The table below lists the formation energy, density and mean nearest-neighbour distance of 19 crystals of four elements, calculated with PBEsol in VASP. The formula alone determines the mean atomic mass, so that column is not a result of the calculations. These calculations say nothing about whether each crystal can actually be made. Some exist only on paper.

```
crystal              formation energy (eV/atom)  density (g/cm³)  mean nearest-neighbour distance (Å)  mean atomic mass (u)
RbLiMgF4 (P4/mmm)                       -3.0064              3.1                                2.114                  27.5
CsCNO (Pnma)                            -1.0049              3.1                                1.678                  43.7
SrScB4C4 (P4/m)                         -0.3126              3.6                                1.753                  22.4
KLaC2O6 (Pmn2_1)                        -2.2405              3.6                                1.551                  29.8
Al4GaIn5P10 (Pm)                        -0.3424              3.9                                2.409                  53.1
Mg3Zn2SnO6 (Cm)                         -2.0005              4.5                                1.990                  34.9
MgNbAl2O6 (R32)                         -2.7163              4.7                                1.899                  26.7
Cs2Pb2I3Br3 (Pmm2)                      -1.2782              4.8                                3.184                 130.1
In6SbAs3P2 (Cm)                         -0.1585              5.4                                2.598                  91.4
Li2GaBiO4 (P-3m1)                       -1.4799              5.4                                1.887                  44.6
Ga2In2BiAs3 (P3m1)                      -0.0869              6.0                                2.582                 100.4
CdSnPbS3 (I4mm)                         -0.4944              6.3                                2.649                  89.1
LiMg2In2Ni3 (P-4m2)                     -0.2331              6.5                                2.659                  57.7
Ga3In3Sb2N4 (Cm)                        -0.0002              6.7                                2.136                  71.1
V2Mn2SiGe (P4mm)                        -0.2773              6.8                                2.373                  52.1
ScGa2InN4 (P4mm)                        -0.5231              6.8                                2.065                  44.4
Mn2Fe2CoNi (P4mm)                        0.1155              8.6                                2.386                  56.5
Zn2CdHg3O6 (P3m1)                       -0.7299              8.6                                2.071                  78.4
HfRuPb2O6 (C2/m)                        -1.8578             10.2                                2.109                  79.0
```

Cs2Pb2I3Br3 has the largest mean nearest-neighbour distance, 3.184 Å, and KLaC2O6 the smallest, 1.551 Å. There is a clear tendency in the table. Crystals whose mean atomic mass is higher usually have a mean nearest-neighbour distance that is larger. An exception is Li2GaBiO4: its mean atomic mass is higher than that of RbLiMgF4 (44.6 u against 27.5 u), yet its mean nearest-neighbour distance is smaller (1.887 Å against 2.114 Å).